The volume per atom and lattice parameter b given here for 10 crystals of space group Pmmm came from PET-OMat-S+D3(BJ) calculations run in UPET. No calculation was needed for the mean atomic mass, which followed from the formula.

```
crystal       volume per atom (Å³)  mean atomic mass (u)  b (Å)
Mg3ZnO4                      9.497                    25  4.232
BaSrTiSnO6                  13.237                    49  5.703
Ca6As2Br3Cl3                27.809                    53  5.851
BaSrZrHfO6                  14.438                    59  5.890
Rb2CaSnIBr5                 39.142                    86  5.973
Rb2SrSnIBr5                 42.083                    90  6.149
ZrSi3O8                      9.261                    25  6.247
KAgBr2                      28.901                    77  6.263
Sc6AlInN8                   11.087                    33  6.287
ZrGe3O8                     10.529                    36  6.469
```

The table showed no evident trend linking the lattice parameter b to the volume per atom. The lattice parameter b was about the same for BaSrZrHfO6 (5.890 Å) and Rb2CaSnIBr5 (5.973 Å), while the volume per atom was not: 14.438 Å³ for BaSrZrHfO6, 39.142 Å³ for Rb2CaSnIBr5.